### The mean nearest-neighbour distance, density and band gap of crystals of space group Cmm2 that contain nitrogen

The 7 crystals of space group Cmm2 that contain nitrogen in the table below are compared by their mean nearest-neighbour distance, density and band gap, which were computed with VASP 6.6.1 at the PBEsol level.

| crystal | mean nearest-neighbour distance (Å) | density (g/cm³) | band gap (eV) |
|---|---|---|---|
| Sc3Al3Ga2N8 | 1.9566 | 4.025 | 2.591 |
| Sc5In3N8 | 2.2274 | 6.031 | 1.366 |
| Ca2MgHgI2N2 | 2.3424 | 4.746 | 0.813 |
| Ca2MgCdI2N2 | 2.3439 | 4.067 | 0.636 |
| Ca2MgZnI2N2 | 2.2721 | 3.873 | 0.633 |
| Zn3Al2Ge3N8 | 1.8568 | 5.330 | 0.000 |
| Ti2Cr2CN3 | 2.0432 | 5.910 | 0.000 |

When only one element is changed down a group, as in Ca2MgZnI2N2 0.633 eV, Ca2MgCdI2N2 0.636 eV, Ca2MgHgI2N2 0.813 eV, the band gap goes up at every step. For these crystals, the mean nearest-neighbour distance and the band gap vary without any clear connection to each other. Compared with measurements, band gaps obtained with PBEsol are generally too small.